This file holds lattice parameter a and maximum atomic spin moment for 7 crystals of space group P6_3/mmc that contain iron. The values come from PBEsol calculations run in Quantum ESPRESSO. Unlike the other values, the mean atomic mass does not come from the calculations. It is fixed by the formula.

| crystal | mean atomic mass (u) | a (Å) | max. spin moment of an atom (μB) |
|---|---|---|---|
| TiFe2 | 53.19 | 4.64 | 0.930 |
| FeSi | 41.97 | 3.92 | 1.415 |
| YFe2 | 66.87 | 5.07 | 1.833 |
| Be2Fe | 24.62 | 4.13 | 1.874 |
| MnFeGe | 61.14 | 4.04 | 2.251 |
| Fe3Sn | 71.56 | 5.36 | 2.271 |
| YFeO3 | 38.55 | 3.57 | 3.147 |

In most cases, the mean atomic mass is higher where the lattice parameter a is larger. This is a tendency, not a rule. One exception is Be2Fe. It has a larger lattice parameter a than FeSi (4.13 Å against 3.92 Å), but its mean atomic mass is lower (24.62 u against 41.97 u). Among these crystals, the lattice parameter a of Fe3Sn is largest, at 5.36 Å. The lattice parameter a of YFeO3 is smallest, at 3.57 Å.